# Crystals of three elements: maximum atomic spin moments from calculations

For 14 crystals of three elements we calculated the maximum atomic spin moments with LDA in VASP 6.6.1, and the table collects the results. We took the structures as relaxed with PBE+D3(BJ) and did not relax them again. The mean atomic mass is just the formula's atomic masses averaged, so it is not an output of the calculations.

| crystal | max. spin moment of an atom (μB) | mean atomic mass (u) |
|---|---|---|
| ReTeSe (P3m1) | 0.00 | 130.9 |
| VPtSe4 (P2/m) | 1.17 | 93.7 |
| VTeSe (P-3m1) | 0.73 | 85.8 |
| Hf3V2Te10 (P-3m1) | 1.12 | 127.6 |
| ZrVS4 (P-3m1) | 0.99 | 45.1 |
| Hf3VS8 (P2/m) | 0.97 | 70.2 |
| VSnSe4 (P-3m1) | 1.18 | 80.9 |
| VAlTe4 (P2/m) | 0.33 | 98.1 |
| VSnS4 (P-3m1) | 1.01 | 49.6 |
| VAsSe4 (P-6m2) | 0.77 | 73.6 |
| Zr3VS8 (P2/m) | 0.95 | 48.4 |
| VPt3Se8 (P2/m) | 1.34 | 105.7 |
| VSnTe4 (P-3m1) | 1.49 | 113.3 |
| Co5BiO12 (C2/m) | 0.52 | 38.6 |

The maximum atomic spin moment is largest for VSnTe4 (1.49 μB) and smallest for ReTeSe (0.00 μB). Sorting by maximum atomic spin moment tells you little about the mean atomic mass. The two don't follow each other in any obvious way in this set. If we split the table, the 3 crystals that contain tin average 1.23 μB in maximum atomic spin moment, and the others average 0.81 μB.